## Calculated longitudinal speed of sound, mean nearest-neighbour distance and elastic constant C44 of crystals of space group Fm-3m

For 13 crystals of space group Fm-3m, the longitudinal speed of sound, mean nearest-neighbour distance and elastic constant C44 were calculated in MACE with MACE-MPA-0, and the table collects the results.

| crystal | longitudinal speed of sound (km/s) | mean nearest-neighbour distance (Å) | C44 (GPa) |
|---|---|---|---|
| KScTi2O6 | 8.89 | 2.09 | 85 |
| K2NbSbO6 | 7.72 | 2.18 | 95 |
| FeRu7 | 6.70 | 2.69 | 223 |
| SrZr2PbO6 | 6.46 | 2.28 | 66 |
| MnFeNi6 | 6.40 | 2.52 | 133 |
| La2TiCuO6 | 6.17 | 2.11 | 74 |
| Mg7Nb | 5.53 | 3.11 | 43 |
| HfRuPb2O6 | 5.07 | 2.19 | 51 |
| PrMg3 | 4.59 | 3.21 | 35 |
| Cs2NaMoF6 | 3.83 | 2.37 | 24 |
| LiPb2IO6 | 3.78 | 2.12 | 23 |
| AcLa7 | 2.61 | 3.77 | 23 |
| Cs2SnCl6 | 2.32 | 2.77 | 5 |

On the whole, the longitudinal speed of sound rose with the elastic constant C44, though not in every case. FeRu7 and KScTi2O6 went against this. FeRu7 had the higher elastic constant C44, 223 GPa against 85 GPa, but its longitudinal speed of sound, 6.70 km/s, was lower than the 8.89 km/s of KScTi2O6.